Results for crystals of space group P-3m1 that contain nitrogen: bulk modulus and basal-plane thermal expansion coefficient at 300 K

Each row gives bulk modulus and basal-plane thermal expansion coefficient at 300 K for one of 6 crystals of space group P-3m1 that contain nitrogen. The values come from PBEsol calculations in VASP.

| crystal | bulk modulus (GPa) | basal-plane thermal expansion coefficient at 300 K (×10⁻⁶/K) |
|---|---|---|
| ZrTaN2 | 289.72 | 9.1 |
| Sc2GaN3 | 216.63 | 8.8 |
| Ti2TaC2N | 299.14 | 5.9 |
| Hf2TiC2N | 264.10 | 5.7 |
| Zr2TaC2N | 280.21 | 4.9 |
| Hf2TaC2N | 293.02 | 4.8 |

We find no clear trend of the basal-plane thermal expansion coefficient at 300 K with the bulk modulus in this set.